# Computed density of states near the Fermi level, mean nearest-neighbour distance and work function of films with (100) faces that contain germanium

The table lists density of states near the Fermi level, mean nearest-neighbour distance and work function for 16 films with (100) faces that contain germanium. I calculated every value with PBEsol, running the unnamed code.

```
crystal              crystal structure                     film  DOS within 0.2 eV of the Fermi level (states/eV per atom)  mean nearest-neighbour distance (Å)  work function (eV)
W3Si4Ge2(100)                     C2/m                    6.0 Å                                                       0.41                                 2.42               5.003
ThMn2Ge2(100)                   I4/mmm                    8.0 Å                                                       0.76                                 2.51               4.125
Co3Ru3Si3Ge2Pb(100)                  –  14 Å, Pb at the surface                                                       0.60                                 2.35               3.917
YRh2Ge2(100)                    I4/mmm                    6.1 Å                                                       0.58                                 2.53               4.260
TiSiGe(100)                       Fdd2                    3.7 Å                                                       0.65                                 2.49               3.990
Pt4SiGe(100)                      C2/m                   10.0 Å                                                       0.29                                 2.41               4.954
BaCo2Ge2(100)                   I4/mmm                    4.0 Å                                                       0.70                                 2.41               4.513
Co5Si3Ge2(100)                    C2/m                   12.0 Å                                                       0.61                                 2.29               4.730
NiPd2IrGe2(100)                 P4/nmm                    7.4 Å                                                       0.53                                 2.42               4.804
SiGe4Sn3(100)                        –  11 Å, Si at the surface                                                       0.43                                 2.65               4.251
Si2Ge2SnPbN8(100)                    –  14 Å, Pb at the surface                                                       0.44                                 1.82               5.310
TiNiGe2(100)                    Pmn2_1                    5.8 Å                                                       0.79                                 2.48               4.524
Co3PdGe4(100)                        –  11 Å, Pd at the surface                                                       0.57                                 2.36               4.725
CaNiGe(100)                     P4/nmm                   12.4 Å                                                       0.71                                 2.52               3.345
PdPtGe2(100)                    Pmn2_1                    5.5 Å                                                       0.51                                 2.46               4.633
Pt4Si2GeSn(100)                      –   7 Å, Sn at the surface                                                       0.39                                 2.43               4.745
```

In terms of density of states near the Fermi level, the range runs from 0.29 states/eV per atom for Pt4SiGe(100) up to 0.79 states/eV per atom for TiNiGe2(100). Crystals with a higher density of states near the Fermi level mostly have a smaller work function, though not in every case.

Co5Si3Ge2(100) and SiGe4Sn3(100) go the other way. The density of states near the Fermi level is 0.61 states/eV per atom for Co5Si3Ge2(100) and 0.43 states/eV per atom for SiGe4Sn3(100), so higher for Co5Si3Ge2(100), but the work function of Co5Si3Ge2(100) is larger, 4.730 eV against 4.251 eV. Another case is TiNiGe2(100), which has a higher density of states near the Fermi level than Co3Ru3Si3Ge2Pb(100) (0.79 states/eV per atom vs. 0.60 states/eV per atom) and still ends up with a larger work function: 4.524 eV, compared with 3.917 eV for Co3Ru3Si3Ge2Pb(100). Co3Ru3Si3Ge2Pb(100) and Co5Si3Ge2(100) have nearly the same density of states near the Fermi level (0.60 states/eV per atom and 0.61 states/eV per atom), but clearly different values of the work function: 3.917 eV against 4.730 eV.